We consider 6 crystals that contain phosphorus. Their band gaps were calculated at the PBE0 level with VASP and are listed in the table. Relaxation of the crystal structures had been carried out earlier, with LDA. Only the mean atomic mass is not a computed quantity here, as it is determined by the formula.

| crystal | structure | mean atomic mass (u) | band gap (eV) |
|---|---|---|---|
| GaInP2 | P3m1 | 61.62 | 2.31 |
| NaCdP | P6_3mc | 55.46 | 1.62 |
| ZnSiP2 | I-42d | 38.85 | 2.62 |
| Al2InBP4 | Pm | 37.94 | 2.13 |
| Al3AsP2 | P3m1 | 36.30 | 2.71 |
| Mn2P2O7 | C2/m | 25.80 | 5.34 |

The band gap ranges from 1.62 eV for NaCdP to 5.34 eV for Mn2P2O7. In general, the mean atomic mass is lower where the band gap is larger, with some exceptions. An example that departs from the trend is GaInP2. Its band gap of 2.31 eV lies above the 1.62 eV of NaCdP, yet its mean atomic mass is higher: 61.62 u against 55.46 u.